# Films that contain lithium: calculated minimum direct gap and electron affinity

The table lists the minimum direct gap and electron affinity of 11 films that contain lithium, calculated with LDA in VASP. The crystal structures were relaxed beforehand with a different method, PBEsol.

```
crystal	crystal structure	film	minimum direct gap (eV)	electron affinity (eV)
LiNbO3(0001)	R-3	14.2 Å	3.93	3.12
LiAlO2(001)	P4_12_12	11.0 Å	3.83	2.82
LiTaO3(11-20)	R3c	10.3 Å	3.44	3.64
LiAgCl2(11-20)	R3m	6.0 Å	2.88	3.87
LiGaO2(001)	I4_1/amd	6.4 Å	1.89	4.71
LiGaS2(110)	Pna2_1	10.1 Å	1.76	3.65
Li4NCl(11-20)	R-3m	7.2 Å	1.45	2.29
CaLiP(10-10)	P-62m	6.0 Å	0.70	2.59
NaLi5P2(11-20)	P3m1	4.3 Å	0.61	2.41
LiBiO3(11-20)	R-3c	5.4 Å	0.50	6.81
LiAsSe2(110)	C2/m	10.8 Å	0.48	4.83
```

The largest minimum direct gap in the table belongs to LiNbO3(0001) (3.93 eV), the smallest to LiAsSe2(110) (0.48 eV). Across the table, knowing the minimum direct gap of a crystal says little about its electron affinity. For the 5 crystals that contain oxygen, the mean minimum direct gap comes to 2.72 eV. The remaining crystals average 1.31 eV.